**Table of defect formation energy and maximum shift of a host atom for oxygen vacancies in crystals that contain oxygen**

The table below lists the defect formation energy and maximum shift of a host atom of 11 oxygen vacancies in crystals that contain oxygen, which I calculated with SevenNet-l3i5 in SevenNet.

```
crystal    crystal structure                                               defect  defect formation energy (eV)  max. shift of a host atom (Å)
MgZnO2                  P3m1  O vacancy (next to 3 Mg and 1 Zn), cell of 35 atoms                           5.7                            0.3
Mg5ZnO6                 Cmmm            O vacancy (site 4 of 4), cell of 23 atoms                           5.5                            0.3
ScAlO3                   R32           O vacancy (next to 2 Al), cell of 39 atoms                           7.8                            0.2
ZrHf3O8                 Pmm2            O vacancy (site 6 of 6), cell of 23 atoms                           6.3                            0.1
ZrO2                  P2_1/c            O vacancy (4-fold site), cell of 23 atoms                           6.4                            0.1
Al3InO6                   R3            O vacancy (4-fold site), cell of 39 atoms                           5.2                            0.6
LaYAl2O6                 R32            O vacancy (6-fold site), cell of 39 atoms                           7.2                            0.3
ZrHf2TiO8               Cmmm  O vacancy (next to 2 Hf and 1 Ti), cell of 23 atoms                           6.3                            0.2
AlGa3O6                   R3            O vacancy (site 2 of 2), cell of 39 atoms                           5.0                            0.5
TiGeO4                  Cmmm  O vacancy (next to 2 Ge and 1 Ti), cell of 23 atoms                           4.0                            0.4
MgZn2O3                   Cm            O vacancy (site 4 of 6), cell of 35 atoms                           4.1                            0.3
```

Crystals with a larger maximum shift of a host atom tend to have a lower defect formation energy, though not in every case. Not every crystal fits. Compared with the O vacancy in ZrHf3O8, the O vacancy in LaYAl2O6 has a larger maximum shift of a host atom (0.3 Å versus 0.1 Å) but a higher defect formation energy (7.2 eV versus 6.3 eV). I find the highest defect formation energy for the O vacancy in ScAlO3, 7.8 eV, and the lowest defect formation energy for the O vacancy in TiGeO4, 4.0 eV.